**Crystals of space group Pm-3m, density, formation energy and mean nearest-neighbour distance**

For 15 crystals of space group Pm-3m, we calculated the density, formation energy and mean nearest-neighbour distance with PBE, using VASP. The results are collected in the following table. The mean atomic mass is taken from the formula of each crystal rather than from the calculations.

| crystal | density (g/cm³) | mean atomic mass (u) | formation energy (eV/atom) | mean nearest-neighbour distance (Å) |
|---|---|---|---|---|
| Cs12Bi3Sb | 4.6 | 146.48 | -0.3297 | 4.09 |
| Zn8AgAu7 | 12.9 | 125.61 | -0.1901 | 2.75 |
| La4SbAs3 | 6.0 | 112.77 | -1.4629 | 3.14 |
| La3CoBr3 | 5.4 | 102.20 | -1.1987 | 3.02 |
| Lu3ZrP4 | 7.6 | 92.50 | -1.5227 | 2.73 |
| TiTa3P4 | 9.2 | 89.33 | -0.6089 | 2.52 |
| Sn3PbS4 | 5.6 | 86.45 | -0.4233 | 2.95 |
| Lu3ZrN4 | 10.7 | 84.02 | -1.7894 | 2.36 |
| Ru4C | 10.8 | 83.26 | 0.3817 | 2.16 |
| Y3SbC | 5.7 | 80.10 | -0.6914 | 2.64 |
| Ca4Te3Se | 4.1 | 77.76 | -1.7197 | 3.15 |
| InNi3N | 8.7 | 60.98 | -0.0915 | 2.10 |
| Mn3SnC | 8.3 | 59.11 | -0.0612 | 2.11 |
| ZnNi3N | 7.9 | 51.09 | -0.1494 | 2.04 |
| HfTi3N4 | 7.7 | 47.26 | -1.7142 | 2.17 |

Cs12Bi3Sb has the largest mean nearest-neighbour distance of all entries (4.09 Å), while ZnNi3N has the smallest (2.04 Å). Crystals with a higher mean atomic mass mostly have a larger mean nearest-neighbour distance as well. An exception: Lu3ZrP4 has a mean atomic mass of 92.50 u and Ca4Te3Se one of 77.76 u, so the mean atomic mass of Lu3ZrP4 is higher. Even so, the mean nearest-neighbour distance of Lu3ZrP4 (2.73 Å) is smaller than that of Ca4Te3Se (3.15 Å).